**Computed density of states near the Fermi level, Debye temperature and elastic constant C13, crystals of three elements**

The unnamed code was used with PBE to calculate the density of states near the Fermi level, Debye temperature and elastic constant C13 of the 14 crystals of three elements tabulated below.

| crystal | DOS within 0.2 eV of the Fermi level (states/eV per atom) | elastic Debye temperature (K) | C13 (GPa) |
|---|---|---|---|
| ZrCoP2 (P4/nmm) | 0.64 | 508.91 | 105.2 |
| ZnNiSe2 (R-3m) | 0.63 | 274.49 | 60.3 |
| Ti2MnRu (P4/mmm) | 0.63 | 468.94 | 106.2 |
| LaAl3Pd (I4mm) | 0.50 | 341.34 | 67.6 |
| ZrNiP2 (P4/nmm) | 0.44 | 493.13 | 109.5 |
| PdPtSn2 (P-3m1) | 0.44 | 219.39 | 80.8 |
| HfTi4N5 (R-3m) | 0.42 | 755.11 | 169.9 |
| LaZnPt2 (P4/mmm) | 0.40 | 174.52 | 97.9 |
| Ta2NbC3 (P-3m1) | 0.31 | 613.43 | 201.6 |
| Sc2VN3 (P-3m1) | 0.29 | 892.16 | 115.5 |
| Zr3Ta2C5 (R-3m) | 0.29 | 642.01 | 148.3 |
| ZrSnTe (P4/nmm) | 0.26 | 301.09 | 43.6 |
| Cd2SnSe3 (P-3m1) | 0.09 | 223.25 | 41.4 |
| Si4Ge5Pb (I-4m2) | 0.07 | 334.86 | 39.5 |

At 201.6 GPa, the elastic constant C13 of Ta2NbC3 is the highest in the table, whereas that of Si4Ge5Pb, at 39.5 GPa, is the lowest. On the whole, Debye temperature and elastic constant C13 rise together: where the Debye temperature is higher, the elastic constant C13 tends to be higher as well. The trend does not hold for Si4Ge5Pb and LaZnPt2. Although Si4Ge5Pb has the higher Debye temperature of the two (334.86 K versus 174.52 K), its elastic constant C13 of 39.5 GPa is lower than that of LaZnPt2 (97.9 GPa).